# Elastic constant C13, minimum optical phonon frequency and density in crystals of space group I-4m2

None of the numbers in this table were measured. They are the elastic constant C13, minimum optical phonon frequency and density of 7 crystals of space group I-4m2, computed with PBEsol in VASP.

| crystal | C13 (GPa) | min. optical phonon at Γ (cm⁻¹) | density (g/cm³) |
|---|---|---|---|
| Si4GeSn | 52 | 75.88 | 3.73 |
| Al2InSbP2 | 51 | 66.46 | 3.93 |
| Zn2HgTe3 | 39 | 26.09 | 6.58 |
| ZrSi2SnO8 | 147 | 129.10 | 5.03 |
| Ga3In2Sb5 | 36 | 24.73 | 5.62 |
| In5As4P | 46 | 42.93 | 5.43 |
| MgCd2Te2S | 39 | 37.83 | 4.86 |

The highest minimum optical phonon frequency belongs to ZrSi2SnO8 (129.10 cm⁻¹), while Ga3In2Sb5 has the lowest (24.73 cm⁻¹). There is a general tendency in the table for a higher elastic constant C13 to go along with a higher minimum optical phonon frequency.